The table lists the band gaps of 11 crystals of space group I4_1/amd that contain oxygen, calculated with PBE in FLEUR. Prior relaxation of the structures used PBEsol. Unlike the other columns, the mean atomic mass comes directly from the formula, not from the calculations.

| crystal | mean atomic mass (u) | band gap (eV) |
|---|---|---|
| ZrSiO4 | 31 | 4.753 |
| HfO2 | 70 | 4.472 |
| LiLuO2 | 53 | 4.088 |
| ZrO2 | 41 | 3.964 |
| LiGdO2 | 49 | 3.074 |
| TiSnO4 | 38 | 2.788 |
| GeO2 | 35 | 2.421 |
| TiO2 | 27 | 2.145 |
| ZnCr2O4 | 33 | 1.414 |
| PrO2 | 58 | 0.000 |
| RhO2 | 45 | 0.000 |

Knowing the band gap of a crystal in this table says little about its mean atomic mass. Going down the group for the varied element, the band gap increases at every step (TiO2 2.145 eV, ZrO2 3.964 eV, HfO2 4.472 eV).